Crystals of space group I-4m2: densities of states near the Fermi level

For 9 crystals of space group I-4m2, densities of states near the Fermi level were calculated with SCAN, using VASP. The table gives the results. Geometries were taken from PBE relaxations done before these calculations. Unlike the other columns, the mean atomic mass needs no calculation. The formula fixes it.

| crystal | DOS within 0.2 eV of the Fermi level (states/eV per atom) | mean atomic mass (u) |
|---|---|---|
| NbNiRuSi2 | 0.517 | 61.8 |
| HfTiCoSi2 | 0.515 | 68.3 |
| BaFeCoAs2 | 0.466 | 80.4 |
| GeSn | 0.437 | 95.7 |
| RbMnTe2 | 0.377 | 98.9 |
| SrZnPdGe2 | 0.333 | 80.9 |
| TiWO4 | 0.320 | 49.3 |
| InGeSbS4 | 0.113 | 62.5 |
| Ge5Sn | 0.047 | 80.3 |

In this table, mean atomic mass and density of states near the Fermi level show no clear relation. Mean density of states near the Fermi level: 0.233 states/eV per atom for the 4 crystals that contain germanium, 0.439 states/eV per atom for the others. Compare SrZnPdGe2 (mean atomic mass 80.9 u, density of states near the Fermi level 0.333 states/eV per atom) with Ge5Sn (mean atomic mass 80.3 u, density of states near the Fermi level 0.047 states/eV per atom). Close in the first, clearly apart in the second. The density of states near the Fermi level ranges from 0.047 states/eV per atom for Ge5Sn to 0.517 states/eV per atom for NbNiRuSi2.